**Density and volume per atom of crystals of two elements**

Listed are 11 crystals of two elements together with their density and volume per atom. The values were calculated in VASP 6.6.1 with PBE. No calculation enters the mean atomic mass, which is determined by the formula of each crystal.

```
crystal   structure  density (g/cm³)  mean atomic mass (u)  volume per atom (Å³)
Be2S           P4bm             1.49                  16.7                 18.58
B3P2         P4/mbm             2.74                  18.9                 11.44
VSi       rock salt             4.49                  39.5                 14.60
BAs       NiAs type             5.65                  42.9                 12.59
K3Te2        P6/mmm             1.87                  74.5                 66.09
SiTe          P-3m1             3.43                  77.8                 37.72
Ta2Si3         C2/m             9.18                  89.2                 16.14
Os3C2         Pm-3m            15.35                 118.9                 12.87
Ta3N     Cu3Au type            14.74                 139.2                 15.68
BiAs           P3m1             7.38                 142.0                 31.96
Pt2Te        P4/mmm            13.38                 172.6                 21.41
```

The density ranges from 1.49 g/cm³ for Be2S to 15.35 g/cm³ for Os3C2. Crystals with a higher mean atomic mass tend, on the whole, to have a higher density as well.

K3Te2 and VSi illustrate that the relation is not strict: K3Te2 has the higher mean atomic mass of the two (74.5 u against 39.5 u), yet the lower density (1.87 g/cm³ against 4.49 g/cm³). The lower density of K3Te2 compared with VSi comes from its volume per atom, 66.09 Å³ as opposed to 14.60 Å³, which more than offsets the greater mass of its atoms.